For 14 crystals that contain niobium we have calculated the mean nearest-neighbour distance and bulk modulus with PET-MAD-S 1.6, using UPET 0.3.1, and the results are collected in the following table. The mean atomic mass in the table is not a result of the calculations. It follows directly from the formula.

| crystal | structure | mean nearest-neighbour distance (Å) | mean atomic mass (u) | bulk modulus (GPa) |
|---|---|---|---|---|
| ZrTiNb2N4 | C2/m | 2.17 | 48 | 243 |
| Ta4NbMoC6 | Cm | 2.20 | 82 | 257 |
| Ta3NbC2 | P3m1 | 2.19 | 110 | 240 |
| TaNb3P4 | Pmm2 | 2.50 | 73 | 166 |
| TiNbAl6 | P4/mmm | 2.71 | 38 | 110 |
| TaNbCN | P3 | 2.10 | 75 | 268 |
| TaNbGa6 | C2/m | 2.67 | 87 | 113 |
| NbMo3N4 | C2/m | 2.17 | 55 | 286 |
| Nb3CN2 | C2/m | 2.19 | 53 | 258 |
| Nb4P3C | P3m1 | 2.44 | 60 | 190 |
| Ta3Nb2 | I4/mmm | 2.87 | 146 | 122 |
| NbW5 | Cmmm | 2.74 | 169 | 210 |
| Nb2Mo3 | C2/m | 2.76 | 95 | 155 |
| Hf2NbVN4 | P-6m2 | 2.18 | 70 | 265 |

The mean nearest-neighbour distance tends to run against the bulk modulus. Crystals whose bulk modulus is higher mostly show a smaller mean nearest-neighbour distance, though not in every case. Exceptions exist, and Nb3CN2 and ZrTiNb2N4 provide one. Although Nb3CN2 has the higher bulk modulus of the two, 258 GPa against 243 GPa, its mean nearest-neighbour distance of 2.19 Å is larger than that of ZrTiNb2N4, 2.17 Å. Another departure concerns Ta3Nb2 and TiNbAl6. Although Ta3Nb2 has the higher bulk modulus of the two, 122 GPa as opposed to 110 GPa, it shows the larger mean nearest-neighbour distance: 2.87 Å against 2.71 Å for TiNbAl6. The mean nearest-neighbour distance spans a range from 2.10 Å for TaNbCN up to 2.87 Å for Ta3Nb2.